The 10 crystals of space group P3m1 that contain nitrogen in the table below are compared by their lattice parameter a and elastic constant C33. Every entry is a calculated value, obtained with SevenNet-l3i5 as implemented in SevenNet. A calculation of this type cannot establish that a crystal can be made, and some of those considered here are so far known only from theory.

```json
[
  {"crystal": "HfTa3C2N2", "a (Å)": 3.07, "C33 (GPa)": 498.7},
  {"crystal": "Y2Sc3InN6", "a (Å)": 3.33, "C33 (GPa)": 329.0},
  {"crystal": "ZrHfCrN3", "a (Å)": 3.17, "C33 (GPa)": 232.8},
  {"crystal": "TaCr2MoCN3", "a (Å)": 2.87, "C33 (GPa)": 602.2},
  {"crystal": "Ta3VCN3", "a (Å)": 2.94, "C33 (GPa)": 757.9},
  {"crystal": "TiV4CN4", "a (Å)": 2.79, "C33 (GPa)": 829.5},
  {"crystal": "HfTiCrN3", "a (Å)": 3.12, "C33 (GPa)": 226.1},
  {"crystal": "TaV2MoCN3", "a (Å)": 2.89, "C33 (GPa)": 756.8},
  {"crystal": "GaIn2SbN2", "a (Å)": 3.37, "C33 (GPa)": 65.4},
  {"crystal": "YScAlN3", "a (Å)": 3.21, "C33 (GPa)": 376.6}
]
```

Of all the entries, GaIn2SbN2 shows the largest lattice parameter a and TiV4CN4 the smallest: 3.37 Å against 2.79 Å. Where the lattice parameter a is larger, the elastic constant C33 is generally lower. One departure from the rule concerns Y2Sc3InN6 and HfTiCrN3. Although Y2Sc3InN6 has the larger lattice parameter a (3.33 Å, compared with 3.12 Å), its elastic constant C33 of 329.0 GPa is higher than the 226.1 GPa of HfTiCrN3.